Using the unnamed code at the PBEsol level, we calculated the product of resistivity and mean free path, lattice parameter a, Debye temperature and minimum optical phonon frequency of 10 crystals of space group P4/mmm that contain carbon. The table summarizes the results.

```
crystal  resistivity × mean free path (×10⁻¹⁶ Ω m²)   a (Å)  elastic Debye temperature (K)  min. optical phonon at Γ (cm⁻¹)
ZrHfAsC                                       12.38  3.5735                          446.4                            -52.5
ZrHfCN                                        11.26  3.2441                          625.1                            186.9
TiVC2                                          9.28  2.9745                          984.2                            292.2
TiTaC2                                         9.29  3.0949                          721.3                            241.4
HfNbCN                                         7.46  3.1581                          614.7                            174.5
ZrHfCO                                         8.40  3.2475                          521.5                            161.6
ZrVC2                                         10.45  3.1448                          797.7                            154.5
Zr2Hf2C                                       11.23  4.4963                          320.2                             96.5
HfTiCO                                         8.14  3.0991                          596.5                            186.7
Zr2CN                                         11.31  3.2604                          728.7                            215.8
```

At the extremes of Debye temperature lie TiVC2, with 984.2 K, and Zr2Hf2C, with 320.2 K. A higher minimum optical phonon frequency mostly goes with a higher Debye temperature.

Compared with ZrVC2, ZrHfCN has a higher minimum optical phonon frequency, 186.9 cm⁻¹ against 154.5 cm⁻¹, and nevertheless a lower Debye temperature, 625.1 K against 797.7 K. Crystals that contain hafnium, 6 in number, average 520.7 K in Debye temperature, while the rest average 808.0 K. In the table of phonon frequencies, a negative value represents an imaginary frequency. Such a mode shows that the structure is unstable in the given form.